**Maximum zone-centre phonon frequency without LO shift, lattice parameter a, effective hole mass and minimum direct gap of crystals with the half-Heusler structure**

Calculations with LDA in Quantum ESPRESSO 7.5 yielded the maximum zone-centre phonon frequency without LO shift, lattice parameter a, effective hole mass and minimum direct gap of 15 crystals with the half-Heusler structure, which are listed below.

```
crystal  max. phonon at Γ, no LO shift (cm⁻¹)  a (Å)  hole mass (mₑ)  minimum direct gap (eV)
HfNiSn                                 234.87   5.99           0.543                      1.1
NbCoSi                                 343.10   5.53           0.523                      1.1
ZrPdGe                                 226.24   6.05           0.526                      1.2
TiNiSi                                 351.02   5.47           1.172                      1.2
HfPdSn                                 197.55   6.24           0.499                      1.3
ScNiAs                                 278.11   5.70           0.320                      1.3
TiNiGe                                 296.30   5.54           0.877                      1.4
HfPtGe                                 186.05   6.07           0.323                      1.4
TiPdGe                                 258.51   5.83           0.836                      1.5
ZrPtGe                                 218.12   6.09           0.395                      1.9
HfPtSn                                 176.51   6.27           0.398                      1.9
BaHF                                   780.82   6.10           5.595                      3.5
MgHF                                  1045.05   4.80           0.817                      4.1
SrHF                                   871.07   5.68           6.305                      4.4
CaHF                                   944.42   5.30           2.200                      4.8
```

Crystals with a higher maximum zone-centre phonon frequency without LO shift tend to have a larger effective hole mass as well. Not all crystals follow this pattern. The maximum zone-centre phonon frequency without LO shift is higher for ScNiAs (278.11 cm⁻¹) than for HfPdSn (197.55 cm⁻¹), whereas the effective hole mass of ScNiAs (0.320 mₑ) is smaller than that of HfPdSn (0.499 mₑ). Replacing one element by the next member of its group lowers the effective hole mass each time: HfNiSn 0.543 mₑ, HfPdSn 0.499 mₑ, HfPtSn 0.398 mₑ.